A table of shear modulus, bulk modulus and volume per atom for crystals of three elements

We start with a table of 9 crystals of three elements. Its columns show the shear modulus, bulk modulus and volume per atom, each calculated with LAMMPS 22 Jul 2025 at the Stillinger-Weber level.

```
crystal   structure  shear modulus (GPa)  bulk modulus (GPa)  volume per atom (Å³)
ZnHg3Te4      P-4m2                 15.4                44.8                  32.3
Hg4Te3S       P-43m                 15.9                47.3                  31.3
Hg4TeSe3       P3m1                 16.8                48.1                  29.5
Cd6Te5Se         Cm                 21.3                44.3                  32.9
Zn5TeS4       I-4m2                 26.6                88.1                  21.7
ZnHg2S3        P3m1                 27.4                81.8                  23.2
Cd5Se4S        Imm2                 33.0                55.0                  27.1
ZnCd3S4        Pmm2                 35.8                63.3                  23.5
Cd2SeS       Pmn2_1                 36.0                57.2                  26.2
```

Of the crystals in the table, Zn5TeS4 has the highest bulk modulus, at 88.1 GPa, and Cd6Te5Se has the lowest, at 44.3 GPa. In this table, the crystal that comes first by volume per atom comes last by bulk modulus, and so on all the way through.